### Calculated Debye temperature, elastic constant C11, elastic constant C13 and Young's modulus of crystals of space group P3m1

For 17 crystals of space group P3m1, the Debye temperature, elastic constant C11, elastic constant C13 and Young's modulus were calculated with MACE-MPA-0. The program used was MACE 0.3.16. The table below shows the results.

| crystal | elastic Debye temperature (K) | C11 (GPa) | C13 (GPa) | Young's modulus (GPa) |
|---|---|---|---|---|
| Zn4Te2SeS | 226 | 75 | 27.9 | 54 |
| AlGaBi2 | 169 | 67 | 30.2 | 45 |
| MgSnPbTe3 | 190 | 64 | 30.6 | 54 |
| MgGeAsN | 371 | 157 | 36.7 | 95 |
| EuAl2GaAs | 193 | 76 | 39.6 | 37 |
| GaBPN | 537 | 197 | 42.7 | 150 |
| LaYSe3 | 169 | 78 | 43.8 | 35 |
| GeSnPbC | 157 | 96 | 44.5 | 36 |
| Si4GeSn | 362 | 123 | 47.7 | 91 |
| MgZn4CdO6 | 363 | 162 | 86.9 | 91 |
| Mn3Co5 | 454 | 305 | 88.8 | 210 |
| AlNiRh | 420 | 270 | 105.8 | 185 |
| Ti2TaSiC2 | 618 | 410 | 126.3 | 342 |
| Ti3Al2Mo3C4 | 642 | 385 | 126.9 | 301 |
| Co2NiIr | 423 | 431 | 131.2 | 281 |
| ZrMoCN | 533 | 351 | 169.3 | 262 |
| HfCr2WN4 | 488 | 400 | 196.7 | 286 |

In general, the elastic constant C11 is higher where the Young's modulus is higher, although there are exceptions. Compare MgSnPbTe3 and LaYSe3. MgSnPbTe3 has the higher Young's modulus, 54 GPa against 35 GPa. Its elastic constant C11, however, is lower: 64 GPa against 78 GPa.

The elastic constant C11 is highest for Co2NiIr, at 431 GPa, and lowest for MgSnPbTe3, at 64 GPa. If we take the 3 crystals that contain tin, their average elastic constant C11 is 94 GPa. The remaining crystals average 240 GPa.